For 9 single layers, we calculated the energy above the bulk, band gap and net spin moment per atom using PBE+D3(BJ) as implemented in VASP, and the results are collected here.

```
crystal   energy above the bulk (J/m²)  band gap (eV)  net moment per atom (μB)
MnC2O6                            0.10           1.71                     0.333
CrBr2                             0.25           0.44                     1.333
NiBrCl                            0.25           0.87                     0.667
CrI2                              0.28           0.18                     1.333
Ni3CuI8                           0.31           0.00                     0.485
LaNdBr4                           0.32           0.00                     0.722
TiPS3                             0.43           0.00                     0.153
ZrHfVSe6                          0.44           0.00                     0.203
MnGa2S4                           0.50           0.00                     0.604
```

At the two ends of the energy above the bulk range sit MnGa2S4, with 0.50 J/m², and MnC2O6, with 0.10 J/m². Crystals with a higher energy above the bulk tend to have a smaller band gap.